Crystals of three elements compared by minimum direct gap and formation energy

For 11 crystals of three elements, we calculated the minimum direct gap and formation energy with PBEsol+D3(BJ), using GPAW, and collect the results here.

```
crystal,structure,minimum direct gap (eV),formation energy (eV/atom)
LiInC,half-Heusler,0.274,0.35
Mg2PBr,R3m,0.375,-0.77
GaInP2,P-4m2,1.038,-0.24
Mg2PI,R3m,1.113,-0.69
Ga2AsP,Pmn2_1,1.151,-0.30
Al4AsP3,Amm2,1.259,-0.47
NaInSe2,R-3m,1.299,-0.82
Zn2SeS,R3m,1.540,-0.73
Na2BrCl,R-3m,4.348,-1.89
AlHO2,Pmmn,5.327,-2.34
LiHF2,R-3m,8.334,-2.37
```

Crystals with a higher formation energy tend to have a smaller minimum direct gap. Despite a formation energy of -0.30 eV/atom, higher than the -0.77 eV/atom of Mg2PBr, Ga2AsP has a minimum direct gap of 1.151 eV, which is larger than the 0.375 eV of Mg2PBr.